For 11 point defects in crystals that contain potassium, we calculate the maximum gap near the Fermi level and maximum atomic spin moment with HSE06, running the calculations in VASP, and collect the results in the table below. All calculations start from crystal structures that r2SCAN has already relaxed.

```
crystal     crystal structure                                     defect  max. gap near the Fermi level (eV)  max. spin moment of an atom (μB)
KNiF3        cubic perovskite                 Tl-doped, cell of 30 atoms                               5.029                              1.76
K2PO3F                   Pnma  K vacancy (7-fold site), cell of 27 atoms                               6.020                              0.11
K2Te             antifluorite                 Sb-doped, cell of 24 atoms                               1.009                              0.32
KYS2                     R-3m                  P-doped, cell of 52 atoms                               1.785                              0.31
KZn2BBr2O3                R32                B vacancy, cell of 35 atoms                               2.694                              0.78
K3Ag3As2                 R-3m                 Si-doped, cell of 32 atoms                               0.594                              0.17
K2TaSbO6               P4/mmm                                    16.7% N                               0.625                              0.61
KNbO3                    Amm2                 Sn-doped, cell of 40 atoms                               3.370                              0.07
CsRbKCrF6               F-43m        Cs-on-Rb antisite, cell of 40 atoms                               5.984                              2.86
KFeSe2                   C2/c                 Mn-doped, cell of 32 atoms                               1.193                              3.85
KCrS2                    R-3m                                     25% Sr                               1.595                              3.77
```

We find no obvious pattern linking the maximum gap near the Fermi level to the maximum atomic spin moment across the table. Split the table in two: 3 crystals contain fluorine and average a maximum gap near the Fermi level of 5.678 eV, and the remaining ones average 1.608 eV.